The lattice parameter b and minimum optical phonon frequency of crystals of space group Pmmm that contain carbon from calculation

Here we turn to 9 crystals of space group Pmmm that contain carbon. Their lattice parameter b and minimum optical phonon frequency, as listed in the table, come from calculations with PET-OMat-S performed in UPET.

```
crystal       b (Å)  min. optical phonon at Γ (cm⁻¹)
TiTa7C8      4.4629                            78.14
NbCr3C4      4.2216                           -78.89
VCr3C4       4.0958                           103.13
Mg2Co3Ni3C2  3.8324                            90.74
ErZrC4       3.7129                          -228.57
ErHfC4       3.6863                          -132.16
Lu2FeCoC2    3.6536                            94.94
ErScC4       3.5518                          -186.33
ErTiC4       3.4642                            83.66
```

Of the crystals listed, VCr3C4 has the highest minimum optical phonon frequency, at 103.13 cm⁻¹, and ErZrC4 the lowest, at -228.57 cm⁻¹. Ordering the crystals by minimum optical phonon frequency does not bring any clear order into their values of lattice parameter b. The series ErTiC4 83.66 cm⁻¹, ErZrC4 -228.57 cm⁻¹, ErHfC4 -132.16 cm⁻¹ descends one group of the periodic table, yet the minimum optical phonon frequency neither rises nor falls steadily along it. Of the crystals listed, 4 contain erbium. Their mean minimum optical phonon frequency is -115.85 cm⁻¹, against 57.61 cm⁻¹ for the remainder.

A word on reading the phonon table is in order. Any frequency listed with a negative sign is in fact imaginary, and its presence means that the structure, as given, is not stable.